Crystals of three elements: estimated Vickers hardness, longitudinal speed of sound and elastic constant C12

Calculated here with SevenNet-0 in SevenNet: estimated Vickers hardness, longitudinal speed of sound and elastic constant C12 of 6 crystals of three elements, one row per crystal.

| crystal | estimated Vickers hardness (GPa) | longitudinal speed of sound (km/s) | C12 (GPa) |
|---|---|---|---|
| AlB4N5 (R3m) | 27.84 | 13.227 | 229.59 |
| Al5As3P2 (R3m) | 5.40 | 6.312 | 54.22 |
| GaAlAs2 (I-42d) | 4.54 | 4.869 | 47.56 |
| GaIn3P4 (P-43m) | 4.16 | 4.625 | 43.02 |
| Si4GeSn3 (R3) | 2.24 | 3.959 | 40.86 |
| In3Sb2P (I-4m2) | 1.90 | 3.301 | 29.38 |

Ordered by longitudinal speed of sound, the crystals fall in exactly the same sequence as when ordered by elastic constant C12, with no exceptions. Range of longitudinal speed of sound: from 3.301 km/s for In3Sb2P up to 13.227 km/s for AlB4N5.